### A table of crystals of space group P6/mmm with their mean nearest-neighbour distance and lattice parameter c

Below are the mean nearest-neighbour distance and lattice parameter c of 6 crystals of space group P6/mmm. We calculated them with r2SCAN+D3(BJ)-ATM, using the unnamed code.

```
crystal  mean nearest-neighbour distance (Å)   c (Å)
SrGe2                                 2.8319  4.4731
SrGa2                                 2.7997  4.7464
SrSi2                                 2.6718  4.6662
SrB2                                  2.2396  4.4115
AlB2                                  1.9393  3.2522
VB2                                   1.9075  3.0037
```

Compare the lattice parameter c with the mean nearest-neighbour distance. In most cases the crystal whose lattice parameter c is larger also has the larger mean nearest-neighbour distance. SrGa2 is an exception. Its lattice parameter c is larger than that of SrGe2 (4.7464 Å against 4.4731 Å). Yet its mean nearest-neighbour distance is smaller: 2.7997 Å against 2.8319 Å. SrGe2 has the largest mean nearest-neighbour distance in the table, at 2.8319 Å. VB2 has the smallest mean nearest-neighbour distance, at 1.9075 Å.